Electron affinity, band gap and surface energy of films that contain zinc

Below are 13 films that contain zinc. Their electron affinity, band gap and surface energy were calculated with r2SCAN+rVV10. The program was the unnamed code.

```
crystal          crystal structure    film  electron affinity (eV)  band gap (eV)  surface energy (J/m²)
HgZnTe2(110)                 I-42d  11.1 Å                   3.911          1.330                    0.4
Zn2AsBr(11-20)                 R3m  10.1 Å                   3.990          1.223                    0.4
MgZn2Te3(11-20)               P3m1   8.9 Å                   3.130          2.530                    0.4
MgZnTe2(110)                 I-42d  20.0 Å                   3.182          2.572                    0.5
ZnInAsTe(11-20)                R3m   8.6 Å                   3.880          1.414                    0.6
ZnS(11-20)                wurtzite   7.7 Å                   3.237          3.239                    0.6
ZnSnAsP(010)                    Cc   8.1 Å                   4.464          0.781                    0.9
Mg2ZnHgO4(010)                Amm2  15.9 Å                   5.109          0.730                    0.9
Mg2ZnO3(010)                  Immm   8.6 Å                   2.062          3.097                    1.2
MgZn3O4(11-20)                P3m1   4.9 Å                   3.657          2.263                    1.4
InGaZnO4(11-20)                R3m   5.0 Å                   4.418          1.537                    1.5
ZrZnN2(11-20)                 P3m1   9.8 Å                   2.002          2.515                    1.8
ZnMoN2(11-20)             P6_3/mmc   4.3 Å                   4.151          0.251                    2.9
```

The band gap ranges from 0.251 eV for ZnMoN2(11-20) to 3.239 eV for ZnS(11-20). The electron affinity and the band gap tend to move in opposite directions. There may be exceptions.

Not every pair follows the trend. For ZnS(11-20), the electron affinity is 3.237 eV and the band gap is 3.239 eV. For ZrZnN2(11-20), they are 2.002 eV and 2.515 eV. So ZnS(11-20) has the larger electron affinity but the larger band gap. ZnSnAsP(010) and ZnMoN2(11-20) are another exception. ZnSnAsP(010) has the larger electron affinity, with 4.464 eV against 4.151 eV. Yet its band gap of 0.781 eV is larger than that of ZnMoN2(11-20), which is 0.251 eV. Split the table into two groups. The 3 crystals that contain arsenic have a mean band gap of 1.139 eV. The rest have a mean of 2.006 eV.